### Band gap and mean nearest-neighbour distance of crystals of space group P-43m from calculation

Calculations with AM05 in SIESTA supply the band gap and mean nearest-neighbour distance of 8 crystals of space group P-43m, and the table collects the results. The column for mean atomic mass stands apart from the rest, because it is determined by the formula rather than obtained from the calculations.

\begin{tabular}{lrrr}
\hline
crystal & band gap (eV) & mean nearest-neighbour distance (Å) & mean atomic mass (u) \\
\hline
ZnCd3S4 & 1.46 & 2.43 & 66.4 \\
Ga3InP4 & 1.25 & 2.40 & 56.0 \\
ZnCd3Se4 & 0.84 & 2.52 & 89.8 \\
Zn4Se3O & 0.57 & 2.19 & 64.3 \\
SiGe7 & 0.16 & 2.45 & 67.1 \\
Zn4SeO3 & 0.00 & 2.06 & 48.6 \\
In4Sb3P & 0.00 & 2.71 & 106.9 \\
ZnCd3O4 & 0.00 & 2.06 & 58.3 \\
\hline
\end{tabular}

- For this set of crystals, the band gap and the mean nearest-neighbour distance vary largely independently of one another.
- No simple group trend appears in ZnCd3O4 0.00 eV, ZnCd3S4 1.46 eV, ZnCd3Se4 0.84 eV: as one element moves down its group, the band gap goes up at some steps and down at others.
- A mean band gap of 0.19 eV is found for the 3 crystals that contain oxygen, against 0.74 eV for all the rest.